For 8 films with (010) faces that contain nickel, density of states near the Fermi level and maximum atomic spin moment were calculated with PBE using SIESTA. The results are given below. Structures used here come from an earlier relaxation with PBEsol.

```
crystal            crystal structure                    film  DOS within 0.2 eV of the Fermi level (states/eV per atom)  max. spin moment of an atom (μB)
Mn2Fe3Ni5B10(010)                  –  7 Å, Mn at the surface                                                        0.5                               3.1
ScMnNi2P2(010)                Pmc2_1                  13.7 Å                                                        0.7                               3.0
FeCoNi(010)                     Imm2                   7.0 Å                                                        1.1                               2.9
Fe5Ni(010)                      Cmmm                   3.9 Å                                                        1.1                               2.8
FeNiB2(010)                        –  7 Å, Fe at the surface                                                        0.5                               2.2
CoNiCu(010)                     Imm2                   3.5 Å                                                        1.2                               1.8
CoNiB(010)                      Ima2                   4.9 Å                                                        1.1                               1.3
Fe3Ni5Pd2B10(010)                  –  7 Å, Pd at the surface                                                        0.4                               1.0
```

Within this set, density of states near the Fermi level does not follow maximum atomic spin moment in any clear way. Of all entries, Mn2Fe3Ni5B10(010) shows the largest maximum atomic spin moment (3.1 μB) and Fe3Ni5Pd2B10(010) the smallest (1.0 μB). Separating the 4 crystals that contain boron from the others gives mean maximum atomic spin moments of 1.9 μB and 2.6 μB, respectively.